We calculated the volume per atom and formation energy of 7 crystals of space group Pc. The method was MACE-MPA-0, and the program was MACE. Unlike the other columns, the mean atomic mass follows directly from the formula.

| crystal | mean atomic mass (u) | volume per atom (Å³) | formation energy (eV/atom) |
|---|---|---|---|
| AlGaGeO5 | 31.2 | 12.27 | -2.309 |
| TaAsO4 | 53.3 | 13.47 | -2.281 |
| SnSiO4 | 35.1 | 16.30 | -2.218 |
| ZrHfS4 | 66.3 | 20.22 | -1.443 |
| Zn2SiGeN4 | 35.9 | 11.23 | -0.541 |
| Cd2SiSnN4 | 53.5 | 14.11 | -0.171 |
| Si6GeSn4C | 60.7 | 22.43 | 0.187 |

The table shows a trend. When the mean atomic mass is higher, the volume per atom is mostly larger too. Compare TaAsO4 and SnSiO4: mean atomic mass 53.3 u and 35.1 u, volume per atom 13.47 Å³ and 16.30 Å³. Here the crystal with the higher mean atomic mass has the smaller volume per atom, against the trend. Of all crystals here, Si6GeSn4C has the largest volume per atom. Its value is 22.43 Å³. The smallest volume per atom belongs to Zn2SiGeN4, with 11.23 Å³.